## Point defects in crystals that contain oxygen and their calculated gap between filled and empty levels and maximum atomic spin moment

DD-RSH-CAM calculations with the unnamed code were performed for 14 point defects in crystals that contain oxygen, and the resulting gap between filled and empty levels and maximum atomic spin moment are given in the table. The geometries used here were obtained from an earlier relaxation with r2SCAN.

\begin{tabular}{lrrrr}
\hline
crystal & crystal structure & defect & gap between filled and empty levels (eV) & max. spin moment of an atom (μB) \\
\hline
Bi2SeO2 & I4/mmm & 10\% Ru & 1.0 & 2.63 \\
Ni2SiO4 & spinel & Nb-doped, cell of 28 atoms & 1.9 & 1.84 \\
WO3 & P4/ncc & Mg-doped, cell of 32 atoms & 1.0 & 1.52 \\
LaNbO4 & I4\_1/a & Re-doped, cell of 48 atoms & 4.1 & 1.03 \\
SrSnO3 & Imma & V-doped, cell of 30 atoms & 5.5 & 0.89 \\
ScZn3GaO6 & R3m & Zn vacancy (site 3 of 3), cell of 32 atoms & 2.3 & 0.83 \\
PbTiO3 & P4mm & V-doped, cell of 40 atoms & 3.9 & 0.83 \\
ZrO2 & P2\_1/c & Ca-doped, cell of 24 atoms & 3.1 & 0.81 \\
ZnWO4 & P2/c & Ag-doped, cell of 24 atoms & 3.0 & 0.65 \\
Ta2O5 & Cmmm & 8.33\% Mo & 3.3 & 0.62 \\
ScHfTaO6 & P4\_2nm & Sc vacancy, cell of 35 atoms & 0.0 & 0.55 \\
CaGa2O4 & spinel & Ca vacancy, cell of 27 atoms & 3.4 & 0.54 \\
SiO2 & I-42d & Ga-doped, cell of 48 atoms & 2.3 & 0.22 \\
BaO2 & I4/mmm & Si-doped, cell of 24 atoms & 2.9 & 0.18 \\
\hline
\end{tabular}

The maximum atomic spin moments range from 0.18 μB for Si-doped BaO2 to 2.63 μB for Bi2SeO2 with 10% Ru. Within this table, the gap between filled and empty levels shows no systematic dependence on the maximum atomic spin moment.